### Results for crystals of space group P-3m1: extinction coefficient at 193 nm and mean nearest-neighbour distance

This memo covers 14 crystals of space group P-3m1. For each one the table gives extinction coefficient at 193 nm and mean nearest-neighbour distance, as calculated with r2SCAN in VASP.

```
crystal    extinction coefficient at 193 nm  mean nearest-neighbour distance (Å)
Ba3P2S8                                1.70                               2.2900
Ba3As2S8                               1.73                               2.3801
Mg4ZnCdO6                              0.45                               2.1284
Al7InP8                                3.16                               2.5099
ZnCdC2N4                               1.17                               1.4921
LuYN2                                  1.07                               2.4090
CaAg2S2                                1.69                               2.6824
Al7InAs8                               2.94                               2.6178
BaHfP2O8                               0.47                               1.6853
BaHfN2O8                               0.38                               1.5440
Mg4ZnHgO6                              0.52                               2.1328
LaScAl2O6                              0.54                               1.9308
LaYAl2O6                               0.44                               1.9436
Mg4ZnSnO6                              0.59                               2.1427
```

For extinction coefficient at 193 nm, the range runs from 0.38 for BaHfN2O8 up to 3.16 for Al7InP8. Sorting by mean nearest-neighbour distance mostly sorts by extinction coefficient at 193 nm as well: crystals with a larger mean nearest-neighbour distance generally show a higher extinction coefficient at 193 nm. Compare Mg4ZnCdO6 with ZnCdC2N4: Mg4ZnCdO6 has the larger mean nearest-neighbour distance, 2.1284 Å against 1.4921 Å, and still its extinction coefficient at 193 nm is lower, 0.45 against 1.17. Crystals that contain oxygen (7 of them) average 0.48 in extinction coefficient at 193 nm, compared with 1.92 for the remainder.